### Computed formation energy and band gap for crystals that contain aluminium

Each row of the table is one of 9 crystals that contain aluminium, and the columns give the formation energy and band gap. These values were obtained by calculation with RPBE+D3 in GPAW.

| crystal | formation energy (eV/atom) | band gap (eV) |
|---|---|---|
| AlP (R-3m) | -0.37 | 0.73 |
| Al2PN (P3m1) | -0.65 | 0.00 |
| Li2LaAl (Heusler) | -0.28 | 0.00 |
| Al2GaInO6 (R3) | -2.22 | 2.95 |
| AlGaSe3 (Cc) | -0.75 | 1.51 |
| AlInSe3 (Cc) | -0.73 | 1.21 |
| AlInO3 (R32) | -2.11 | 2.44 |
| AlInO3 (R3c) | -2.15 | 2.40 |
| AlP (zinc blende) | -0.65 | 1.69 |

The 3 crystals that contain oxygen have a mean band gap of 2.60 eV. For the others the mean is 0.86 eV. Sort the rows by formation energy and the band gap mostly drops as you go, so a higher formation energy usually means a smaller band gap. The trend breaks for AlP (R-3m) and Al2PN: AlP (R-3m) has a higher formation energy (-0.37 eV/atom, against -0.65 eV/atom for Al2PN), but the band gap of AlP (R-3m) is larger, at 0.73 eV against 0.00 eV.